**Gold-doped crystals: distance to the site's neighbours and change in volume per atom**

In this example we look at 9 gold-doped crystals. For each of them the table gives the distance to the site's neighbours and change in volume per atom, all calculated with HSE06 using the unnamed plane-wave code.

\begin{tabular}{lrrrr}
\hline
crystal & crystal structure & defect & mean distance to neighbours (Å) & change in volume (\%) \\
\hline
Cu2AgPS4 & Pmn2\_1 & Au-doped, cell of 32 atoms & 2.6486 & 1.98 \\
LiNbO3 & R3c & Au-doped, cell of 40 atoms & 2.5477 & 3.23 \\
AlPt3 & Cu3Au type & Au-doped, cell of 32 atoms & 2.7762 & 0.57 \\
WO3 & P4/ncc & Au-doped, cell of 32 atoms & 1.9293 & -1.14 \\
Ru & hcp & Au-doped, cell of 36 atoms & 2.7146 & 0.76 \\
Ga5Ni & I4/mcm & Au-doped, cell of 24 atoms & 2.7173 & 3.93 \\
HgSe & zinc blende & Au-doped, cell of 32 atoms & 2.5828 & -1.05 \\
TiPt3 & P6\_3/mmc & Au-doped, cell of 32 atoms & 2.7877 & 0.50 \\
Si2N2O & Cmc2\_1 & Au-doped, cell of 40 atoms & 2.0268 & 1.27 \\
\hline
\end{tabular}

For these crystals, the distance to the site's neighbours varies without any clear link to the change in volume per atom. Of all the crystals listed, Au-doped Ga5Ni has the largest change in volume per atom (3.93 %) and Au-doped WO3 the smallest (-1.14 %).